**Calculated volume per atom and minimum direct gap for crystals of two elements**

The table below lists the volume per atom and minimum direct gap of 12 crystals of two elements, which I calculated with PBE+rVV10L in VASP. Unlike the other columns, the mean atomic mass came from the formula alone.

```
crystal	structure	volume per atom (Å³)	minimum direct gap (eV)	mean atomic mass (u)
Bi2Te3	R-3m	34.8	0.273	160.15
Sn3N4	I-43d	14.9	0.280	58.88
SiGe	Ama2	21.7	0.385	50.36
RuTe2	Pnnm	23.1	1.033	118.76
CdS	wurtzite	25.6	1.073	72.23
Mg3P2	Pn-3m	21.7	1.169	26.97
MoSe2	R3m	20.8	1.486	84.63
WS2	R3m	18.3	1.867	82.65
SrTe	rock salt	37.2	2.401	107.61
BP	zinc blende	11.7	3.393	20.89
BN	Fmm2	9.4	4.490	12.41
BN	NiAs type	5.4	5.105	12.41
```

The smallest volume per atom belonged to BN (NiAs type) (5.4 Å³) and the largest volume per atom to SrTe (37.2 Å³). Crystals with a larger volume per atom mostly had a higher mean atomic mass as well. SiGe and WS2 did not fit this. The volume per atom of SiGe was larger (21.7 Å³ against 18.3 Å³), but its mean atomic mass was lower, 50.36 u against 82.65 u. Averaged over the 3 crystals that contain boron, the volume per atom was 8.8 Å³. For the others the mean was 24.2 Å³.